# Electron affinity and band gap for a set of films that contain arsenic

For each of 7 films that contain arsenic, electron affinity and band gap are given. These were obtained with LDA, run in GPAW with local orbitals. The crystal structures had been relaxed with a different method, PBEsol, before these calculations.

```
crystal,crystal structure,film,electron affinity (eV),band gap (eV)
Si15As2N18(0001),–,"7 Å, As at the surface",4.184,1.15
Ga2AsP(11-20),R3m,7.8 Å,4.218,1.07
GaAs(110),–,"8 Å, As at the surface",4.103,1.02
Ga5Sb3AsP(100),–,"8 Å, P at the surface",4.043,0.81
Ga5Sb3AsN(100),–,"8 Å, N at the surface",4.064,0.77
Ga5Sb3As2(100),–,"8 Å, As at the surface",4.015,0.76
Ga2SbAs(110),–,"8 Å, Sb at the surface",3.967,0.50
```

At 4.218 eV, the electron affinity of Ga2AsP(11-20) is the largest in the table. The smallest is that of Ga2SbAs(110), at 3.967 eV. A tendency is seen: as the electron affinity rises, the band gap mostly rises with it.

Against this trend, the band gap of Ga2AsP(11-20) (1.07 eV) is smaller than that of Si15As2N18(0001) (1.15 eV), even though the electron affinity of Ga2AsP(11-20) (4.218 eV) is larger than that of Si15As2N18(0001) (4.184 eV). Averaged over the 4 crystals that contain antimony, the electron affinity is 4.022 eV. Over the remaining crystals it is 4.168 eV.